**Defect formation energy and gap between filled and empty levels computed for oxygen interstitials in crystals that contain tin**

Below are the defect formation energy and gap between filled and empty levels of 8 oxygen interstitials in crystals that contain tin. The calculations used PBE as implemented in CP2K.

```
crystal,crystal structure,defect,defect formation energy (eV),gap between filled and empty levels (eV)
Si3SnC4,R3m,"O interstitial, cell of 33 atoms",0.400,0.226
SiGe2Sn,P-4m2,"O interstitial, cell of 33 atoms",-2.281,0.000
Hf3SnO8,P-43m,"O interstitial, cell of 25 atoms",2.031,3.046
SnSiO4,P2_1,"O interstitial, cell of 25 atoms",1.387,1.647
SnO2,P4_2/mnm,"O interstitial, cell of 25 atoms",4.593,0.472
MgCdSn2O6,R3,"O interstitial, cell of 41 atoms",1.924,1.239
Si5Sn,P2/m,"O interstitial, cell of 25 atoms",-2.989,0.000
Si2GeSn3,P3m1,"O interstitial, cell of 25 atoms",-2.014,0.128
```

Crystals with a higher defect formation energy mostly have a larger gap between filled and empty levels as well. The O interstitial in SnO2 and the O interstitial in SnSiO4 go against this tendency. The O interstitial in SnO2 has the higher defect formation energy (4.593 eV against 1.387 eV), yet its gap between filled and empty levels is smaller: 0.472 eV against 1.647 eV. The mean defect formation energy is 2.484 eV among the 4 crystals that contain oxygen and -1.721 eV among the rest.